## A table of change in volume per atom and distance to the site's neighbours for point defects in crystals that contain thallium

Let me start with what is in the table: 10 point defects in crystals that contain thallium and their change in volume per atom and distance to the site's neighbours, each value from a VASP 6.6.1 calculation with r2SCAN.

```
crystal    crystal structure                                           defect  change in volume (%)  mean distance to neighbours (Å)
Tl5Te3                I4/mcm                        P-doped, cell of 32 atoms                -0.148                           3.4391
LaTl3             Cu3Au type                       Cd-doped, cell of 32 atoms                -0.364                           3.4060
NaCa2TlI6               Amm2                       Te-doped, cell of 30 atoms                -0.211                           3.2700
TlCl                    Cmcm                       Br-doped, cell of 24 atoms                 1.017                           3.2561
InTlTe2               I4/mcm                                         12.5% Sn                 0.089                           2.9158
TlBiS2                  R-3m  25% P, +1.5% biaxial strain in the (0001) plane                -4.394                           2.9074
LuTlSe2                 R-3m                                          7.14% P                -1.399                           2.7576
TlCu2Se2              I4/mmm                                            10% S                -0.939                           2.3220
Tl3AsSe3                 R3m                        S-doped, cell of 28 atoms                -0.577                           2.2395
TlW6O18                 P6mm                       Nb-doped, cell of 25 atoms                 3.124                           2.0069
```

Nothing in the table has a distance to the site's neighbours above that of P-doped Tl5Te3, 3.4391 Å, or below that of Nb-doped TlW6O18, 2.0069 Å. As for change in volume per atom and distance to the site's neighbours, I can't see a clear link between them in these numbers. Averaging the distance to the site's neighbours over the 3 crystals that contain selenium gives 2.4397 Å. Over the others it gives 3.0288 Å.